### Elastic constant C44 and lattice parameter a of crystals with the cubic Laves structure

This table covers 10 crystals with the cubic Laves structure. It shows elastic constant C44 and lattice parameter a. Each value is an r2SCAN result from GPAW.

```
crystal  C44 (GPa)  a (Å)
HfAl2         99.9   7.44
YPt2          92.3   7.66
LaPt2         71.8   7.84
HfZn2         69.8   7.29
ZrZn2         62.0   7.34
SrPt2         61.5   7.84
HfCd2         53.3   7.91
LaAl2         44.4   8.13
SrPd2         42.8   7.87
Au2Bi         23.6   8.06
```

As a rule, a larger lattice parameter a goes with a lower elastic constant C44. Some crystals may not follow it. Not every crystal fits. HfAl2 has a larger lattice parameter a than HfZn2 (7.44 Å against 7.29 Å), but a higher elastic constant C44 (99.9 GPa against 69.8 GPa). The same happens with YPt2 and ZrZn2. Here YPt2 has a larger lattice parameter a (7.66 Å, compared with 7.34 Å for ZrZn2). Its elastic constant C44, however, is higher. The values are 92.3 GPa for YPt2 and 62.0 GPa for ZrZn2. Compare the two ends. HfAl2 shows the highest elastic constant C44, 99.9 GPa. Au2Bi shows the lowest elastic constant C44, 23.6 GPa.